### Crystals of space group Pm-3m that contain sulfur: band gap, longitudinal speed of sound and shear modulus

In this exercise we examine 12 crystals of space group Pm-3m that contain sulfur. The table reports their band gap, longitudinal speed of sound and shear modulus, each calculated with PBEsol as implemented in Quantum ESPRESSO 7.5.

```
crystal	band gap (eV)	longitudinal speed of sound (km/s)	shear modulus (GPa)
Sc4SN3	0.000	9.2	130.59
Ca4SO3	2.763	7.5	63.31
Ca4SeS3	2.079	6.1	40.10
Sc3PbS4	0.000	5.5	48.13
Ca4Se3S	1.937	5.4	36.59
Li8Se3S	2.809	5.3	28.38
Sr4Se3S	2.093	4.4	30.46
Na8Se3S	2.064	4.4	15.91
Ba4S3O	1.460	4.3	28.01
K8SeS3	2.296	4.0	9.73
SrPb3S4	0.299	3.9	31.57
Pb4Te3S	0.000	3.2	27.75
```

On the whole, crystals with a higher shear modulus also have a higher longitudinal speed of sound. The tendency does not hold in every case. Compare SrPb3S4 and Na8Se3S: the former has the higher shear modulus (31.57 GPa against 15.91 GPa), but its longitudinal speed of sound is lower (3.9 km/s against 4.4 km/s).

Measured band gaps are usually larger than those calculated with PBEsol.